Elastic constant C11, Young's modulus and elastic constant C13 in a set of crystals of space group P-3m1

The table below lists the elastic constant C11, Young's modulus and elastic constant C13 of 9 crystals of space group P-3m1, all calculated with SevenNet-l3i5 in SevenNet.

\begin{tabular}{lrrr}
\hline
crystal & C11 (GPa) & Young's modulus (GPa) & C13 (GPa) \\
\hline
HfMo2C3 & 495.2 & 334 & 254.71 \\
CdCu2SiO4 & 137.7 & 52 & 121.35 \\
Rb3Ta2NbO9 & 322.0 & 280 & 117.12 \\
Mn2CoO3 & 208.6 & 146 & 101.61 \\
BaSr2HfTi2O9 & 288.1 & 237 & 99.41 \\
Ba3HfSn2O9 & 268.9 & 229 & 86.58 \\
Cr3NiPb4 & 63.2 & 46 & 53.81 \\
In2NiPdSn4 & 64.3 & 33 & 47.08 \\
CaMg2Bi2 & 51.2 & 35 & 25.65 \\
\hline
\end{tabular}

The Young's modulus spans from 33 GPa for In2NiPdSn4 to 334 GPa for HfMo2C3. Crystals with a higher elastic constant C11 mostly have a higher Young's modulus as well.

The tendency does not hold everywhere. Compare In2NiPdSn4 and Cr3NiPb4: the elastic constant C11 is 64.3 GPa for In2NiPdSn4 and 63.2 GPa for Cr3NiPb4, while the Young's modulus is 33 GPa for In2NiPdSn4 and 46 GPa for Cr3NiPb4, so the Young's modulus of In2NiPdSn4 is lower. If we split the table, the 3 crystals that contain hafnium come to a mean Young's modulus of 267 GPa, compared with 99 GPa for the others.